Below are 13 crystals of space group I4/mmm. For each, the formation energy and density of states near the Fermi level were calculated. The calculations used PBEsol in VASP.

```
crystal   formation energy (eV/atom)  DOS within 0.2 eV of the Fermi level (states/eV per atom)
MnNi2Cu2                      0.1281                                                       1.19
CoRu8                         0.1253                                                       1.11
Ta3Cu2                        0.0415                                                       0.57
ZrCd3                        -0.0994                                                       0.45
AlTc2                        -0.4022                                                       0.54
SrSnBi2                      -0.4311                                                       0.60
HfAgGe                       -0.4434                                                       0.25
W2MoSi6                      -0.5005                                                       0.09
CaIn                         -0.5123                                                       0.42
BaAu2S2                      -0.6759                                                       0.04
Zn2InPO2                     -0.7473                                                       0.13
NdRh2Si2                     -1.1410                                                       0.47
Zr2Ti3N5                     -1.8878                                                       0.41
```

In most pairs of crystals, the one with the higher density of states near the Fermi level also has the higher formation energy. NdRh2Si2 and HfAgGe break the tendency. With 0.47 states/eV per atom, the density of states near the Fermi level of NdRh2Si2 is higher than the 0.25 states/eV per atom of HfAgGe. Its formation energy, -1.1410 eV/atom, is lower than the -0.4434 eV/atom of HfAgGe. The formation energy ranges from -1.8878 eV/atom for Zr2Ti3N5 to 0.1281 eV/atom for MnNi2Cu2.